Listed below are the calculated density, effective hole mass and formation energy of 10 crystals that contain boron. All values come from PBEsol calculations carried out in VASP.

```
crystal           density (g/cm³)  hole mass (mₑ)  formation energy (eV/atom)
Na3BSe3 (C2/c)               3.25           1.408                       -0.77
NbBS4 (I4_1/amd)             3.77           0.931                       -0.64
Al3InB2N6 (P1)               4.46           0.925                       -1.04
AlGa2B3N6 (P31m)             4.64           0.784                       -0.76
Sc4InBN6 (Cm)                4.78           0.639                       -1.22
NaLiB2C2 (P-3m1)             2.47           0.589                       -0.21
Ga3B2N5 (I-4m2)              5.60           0.515                       -0.62
B2CS (R3m)                   3.05           0.407                       -0.08
B2CS (I-42d)                 3.13           0.334                       -0.24
B6AsP5 (Cm)                  3.43           0.273                       -0.36
```

As a general tendency, the formation energy is lower where the effective hole mass is larger. The tendency does not hold for every pair. For NbBS4, the effective hole mass is larger than for Sc4InBN6 (0.931 mₑ and 0.639 mₑ), but the formation energy is higher (-0.64 eV/atom and -1.22 eV/atom). The effective hole mass ranges from 0.273 mₑ for B6AsP5 to 1.408 mₑ for Na3BSe3.

Calculations of this kind do not show whether all of these crystals can be made, and some of them exist only on paper.